# Table of effective electron mass, volume per atom and density for crystals that contain cadmium

The table below lists the effective electron mass, volume per atom and density of 9 crystals that contain cadmium. I calculated all values with LAK in VASP.

```
crystal              structure  electron mass (mₑ)  volume per atom (Å³)  density (g/cm³)
AlGaCdSe4                  I-4                0.20                27.212             4.58
CsCdBr3       cubic perovskite                0.21                35.057             4.59
Cs2Cd2Br5Cl             I4/mmm                0.22                34.166             4.50
CsCdBr2Cl               P4/mmm                0.24                33.244             4.40
Mg3CdSeS3                 Amm2                0.25                24.511             3.05
Cs4CdPb3Br12             Im-3m                0.32                40.661             4.54
Be3CdSeS3                 Amm2                0.42                18.337             3.56
Sr2CdSi2O7             P-42_1m                0.46                15.081             4.18
Cs2MgCdBr6               P-3m1                0.51                34.217             4.28
```

The effective electron mass ranges from 0.20 mₑ for AlGaCdSe4 to 0.51 mₑ for Cs2MgCdBr6. As a tendency, the density falls as the effective electron mass rises in this table.

Cs2MgCdBr6 and Mg3CdSeS3 go against this: with 0.51 mₑ against 0.25 mₑ, Cs2MgCdBr6 has the larger effective electron mass, while its density (4.28 g/cm³) is higher than that of Mg3CdSeS3 (3.05 g/cm³). A further exception is Cs4CdPb3Br12. Its effective electron mass is larger than that of CsCdBr2Cl (0.32 mₑ against 0.24 mₑ), yet its density is higher (4.54 g/cm³ against 4.40 g/cm³).